**Work function, surface energy and mean nearest-neighbour distance across films that contain barium**

The table lists work function, surface energy and mean nearest-neighbour distance for 10 films that contain barium, calculated at the PBEsol level with the unnamed plane-wave code.

<table>
<tr><th>crystal</th><th>crystal structure</th><th>film</th><th>work function (eV)</th><th>surface energy (J/m²)</th><th>mean nearest-neighbour distance (Å)</th></tr>
<tr><td>Ba3LaAs2(100)</td><td>Immm</td><td>7.0 Å</td><td>2.437</td><td>0.5</td><td>3.1608</td></tr>
<tr><td>Ba2MgAs2(100)</td><td>Cmc2_1</td><td>6.8 Å</td><td>3.178</td><td>0.9</td><td>2.8330</td></tr>
<tr><td>BaAl4(100)</td><td>I4/mmm</td><td>13.6 Å</td><td>3.498</td><td>0.9</td><td>2.8247</td></tr>
<tr><td>BaHfAs2(11-20)</td><td>R-3m</td><td>6.0 Å</td><td>3.408</td><td>1.0</td><td>2.7680</td></tr>
<tr><td>BaSrCa2Sb2O(100)</td><td>I4mm</td><td>12.0 Å</td><td>2.969</td><td>0.9</td><td>2.7399</td></tr>
<tr><td>Ba2SrSi6(010)</td><td>C2/m</td><td>8.0 Å</td><td>3.335</td><td>0.7</td><td>2.6967</td></tr>
<tr><td>BaAg2Ge2(100)</td><td>I4/mmm</td><td>4.6 Å</td><td>3.470</td><td>0.9</td><td>2.6850</td></tr>
<tr><td>Ba6NO3F2(010)</td><td>C2/m</td><td>11.7 Å</td><td>2.135</td><td>0.4</td><td>2.5748</td></tr>
<tr><td>BaCo2Ge2(100)</td><td>I4/mmm</td><td>7.9 Å</td><td>3.136</td><td>1.1</td><td>2.4785</td></tr>
<tr><td>BaCuF4(010)</td><td>Cmc2_1</td><td>7.1 Å</td><td>6.029</td><td>0.3</td><td>2.0886</td></tr>
</table>

The surface energy appears unrelated to the mean nearest-neighbour distance within this set. Extremes of surface energy: BaCo2Ge2(100) at 1.1 J/m² and BaCuF4(010) at 0.3 J/m².